Computed Young's modulus and longitudinal speed of sound of crystals that contain germanium

We calculated Young's modulus and longitudinal speed of sound for 9 crystals that contain germanium. The method was LDA and the program was the unnamed code. The results are collected in the table below.

| crystal | structure | Young's modulus (GPa) | longitudinal speed of sound (km/s) |
|---|---|---|---|
| Ge2SnPbSe4 | P4/mmm | 98.1 | 4.127 |
| GeTe | rock salt | 115.3 | 4.352 |
| GeSe | rock salt | 126.0 | 4.839 |
| Mg2SiGeAs4 | I-4 | 71.7 | 4.982 |
| GeS | rock salt | 136.5 | 5.697 |
| Si3Ge | P2/m | 149.3 | 7.311 |
| LaNbSiGeO8 | I-4m2 | 197.0 | 7.459 |
| LuNbSiGeO8 | I-4m2 | 253.0 | 7.495 |
| Li8GeO6 | P6_3cm | 142.3 | 7.644 |

Li8GeO6 has the highest longitudinal speed of sound in the table, 7.644 km/s. At the other end, Ge2SnPbSe4 has the lowest longitudinal speed of sound, 4.127 km/s. Most crystals with a higher Young's modulus also have a higher longitudinal speed of sound. This is a tendency, not a strict rule. Not every pair fits. Compare GeTe (Young's modulus 115.3 GPa, longitudinal speed of sound 4.352 km/s) with Mg2SiGeAs4 (Young's modulus 71.7 GPa, longitudinal speed of sound 4.982 km/s). The Young's modulus is higher for GeTe, and yet the longitudinal speed of sound is lower. The same kind of exception appears for LaNbSiGeO8 and Li8GeO6. Although LaNbSiGeO8 has the higher Young's modulus of the two (197.0 GPa against 142.3 GPa), its longitudinal speed of sound of 7.459 km/s is lower than that of Li8GeO6, which is 7.644 km/s. Of the crystals in the table, 3 contain oxygen. These have a mean longitudinal speed of sound of 7.533 km/s. The other crystals have a mean of 5.218 km/s. Consider the series GeS 5.697 km/s, GeSe 4.839 km/s, GeTe 4.352 km/s. Only one element changes, moving down a group, and the longitudinal speed of sound decreases every time. These results come from calculations alone. They do not show that all of the crystals can be made, and some have only ever existed on paper.